This table lists the density of states near the Fermi level and work function of 6 films with (010) faces, as calculated with r2SCAN+rVV10 in VASP 6.6.1. All calculations start from structures relaxed with PBEsol.

| crystal | crystal structure | film | DOS within 0.2 eV of the Fermi level (states/eV per atom) | work function (eV) |
|---|---|---|---|---|
| Cu3Pt(010) | C2/m | 8.1 Å | 0.298 | 4.7 |
| VWSi4(010) | Cmmm | 15.6 Å | 0.500 | 4.5 |
| TiNi(010) | P2_1/m | 11.9 Å | 0.848 | 4.5 |
| TiTaO4(010) | Cmmm | 10.1 Å | 0.347 | 4.2 |
| ZrIr2MoSi2(010) | Pmc2_1 | 14.5 Å | 0.605 | 3.9 |
| HfTiN(010) | Cmmm | 3.7 Å | 0.972 | 3.8 |

With 0.972 states/eV per atom, HfTiN(010) has the highest density of states near the Fermi level listed, while Cu3Pt(010) has the lowest at 0.298 states/eV per atom. Crystals with a higher density of states near the Fermi level mostly have a smaller work function. One exception is TiNi(010): its density of states near the Fermi level is higher than that of TiTaO4(010) (0.848 states/eV per atom against 0.347 states/eV per atom), yet its work function is larger (4.5 eV against 4.2 eV). Density of states near the Fermi level averages 0.722 states/eV per atom among the 3 crystals that contain titanium and 0.468 states/eV per atom among the others.